Below are 11 crystals that contain manganese with their maximum atomic spin moment, Fermi velocity and density of states near the Fermi level. The values come from calculations with revTPSS, run in VASP 6.6.1. The crystal structures used here were relaxed beforehand with PBE.

| crystal | structure | max. spin moment of an atom (μB) | mean Fermi velocity (×10⁵ m/s) | DOS within 0.2 eV of the Fermi level (states/eV per atom) |
|---|---|---|---|---|
| Mn2ZnAg | P4/mmm | 3.52 | 3.6 | 0.85 |
| Mn2ZnCu | P4/mmm | 3.51 | 3.5 | 0.80 |
| MnZn3 | P-6m2 | 2.82 | 4.0 | 0.66 |
| MnCoNi | P3m1 | 2.71 | 2.1 | 1.47 |
| Mn3Ge | Cu3Au type | 1.92 | 1.8 | 1.18 |
| Mn2ZnCd | P4/mmm | 3.35 | 3.4 | 0.83 |
| Mn2ZnAu | P4/mmm | 3.74 | 5.2 | 0.52 |
| Mn2ZnPd | P4/mmm | 3.72 | 5.3 | 0.55 |
| Mn2CdHg | Heusler | 3.83 | 4.6 | 0.53 |
| MnFe2 | CdI2 type | 2.09 | 3.1 | 1.05 |
| Mn2TeS | R3m | 4.37 | 1.9 | 0.36 |

Crystals with a larger maximum atomic spin moment mostly have a lower density of states near the Fermi level. This does not hold for Mn2ZnAg and MnZn3. Mn2ZnAg has the larger maximum atomic spin moment of the two, 3.52 μB against 2.82 μB. Its density of states near the Fermi level of 0.85 states/eV per atom is higher than the 0.66 states/eV per atom of MnZn3. Mn2TeS has the largest maximum atomic spin moment in the table, 4.37 μB. Mn3Ge has the smallest maximum atomic spin moment, 1.92 μB.